The following table holds results for 8 crystals that contain indium, namely their maximum zone-centre phonon frequency without LO shift and Debye temperature. These were computed with PET-MAD-S 1.6 in UPET. The mean atomic mass is taken from the formula of each crystal and does not come from the calculations.

| crystal | structure | max. phonon at Γ, no LO shift (cm⁻¹) | elastic Debye temperature (K) | mean atomic mass (u) |
|---|---|---|---|---|
| Al2InPN2 | P3m1 | 730.27 | 512.76 | 38 |
| Sc5InN6 | P2/m | 654.66 | 777.65 | 35 |
| Al6InAs6P | Imm2 | 432.35 | 366.49 | 54 |
| AlIn2SbP2 | I-4m2 | 383.07 | 278.58 | 73 |
| AlIn4Sb3As2 | Cm | 331.28 | 219.94 | 100 |
| GaInBiAs | R3m | 233.81 | 213.20 | 117 |
| Ga2InSb3 | Imm2 | 212.90 | 226.38 | 103 |
| In3Ag3PbSb | Pm | 168.19 | 142.22 | 125 |

The mean atomic mass mostly runs against the Debye temperature, so that a higher Debye temperature tends to come with a lower mean atomic mass. This does not hold for Ga2InSb3 and AlIn4Sb3As2. Although Ga2InSb3 has the higher Debye temperature of the two (226.38 K against 219.94 K), its mean atomic mass is higher, at 103 u against 100 u.